The table below gives calculated elastic constant C11, lattice parameter a and density for 6 crystals with the zinc-blende structure, obtained with PBE as implemented in VASP. The mean atomic mass is not a calculated result. It follows directly from the chemical formula.

```
crystal  C11 (GPa)   a (Å)  density (g/cm³)  mean atomic mass (u)
BeS          156.9  4.8763            2.353                 20.54
BeSe         127.3  5.1814            4.201                 43.99
PtGe         101.2  5.6283            9.974                133.86
HgS           61.3  6.0021            7.147                116.33
GePb          51.3  6.4426            6.950                139.91
MgTe          44.4  6.5080            3.661                 75.95
```

Sorted by lattice parameter a, the crystals fall in exactly the reverse of their order by elastic constant C11, with no exceptions. At 156.9 GPa, the elastic constant C11 of BeS is the highest in the table, whereas that of MgTe, at 44.4 GPa, is the lowest.